Below, the table shows the formation energy, elastic constant C11 and elastic constant C12 of 10 crystals of three elements, as we calculate them with PBEsol in VASP 6.6.1. The column for mean atomic mass needs no calculation, since the formula alone determines it.

```
crystal,mean atomic mass (u),formation energy (eV/atom),C11 (GPa),C12 (GPa)
AlCu2Ru (F-43m),63.8,-0.145,214.8,173.9
AlCuIr (half-Heusler),94.2,0.050,187.2,165.9
TiNi2Sn (Heusler),71.0,-0.495,194.8,164.0
Ag3Cl2F (I4/mmm),68.9,-0.569,63.6,58.1
ScBSe3 (R-3c),58.5,-0.761,122.4,56.6
Al5BAs6 (P3m1),49.6,-0.239,129.1,51.0
ZnSe3C (R-3c),62.9,0.273,103.6,49.0
GaCuSe2 (R-3m),72.8,-0.195,77.1,31.2
CaMg2Sb2 (P-3m1),66.4,-0.720,82.7,29.7
SnPbSe2 (R-3m),121.0,-0.491,94.7,26.4
```

Of all the crystals here, AlCu2Ru shows the highest elastic constant C12, at 173.9 GPa, while SnPbSe2 shows the lowest elastic constant C12, at 26.4 GPa. Most crystals follow one pattern here: the higher the elastic constant C11, the higher the elastic constant C12. Compared with Ag3Cl2F, ZnSe3C goes against the trend. It has a higher elastic constant C11, 103.6 GPa instead of 63.6 GPa, and still its elastic constant C12 of 49.0 GPa is lower than the 58.1 GPa of Ag3Cl2F. Averaged over the 3 crystals that contain aluminium, the elastic constant C12 is 130.3 GPa. For the remaining crystals, the mean is 59.3 GPa.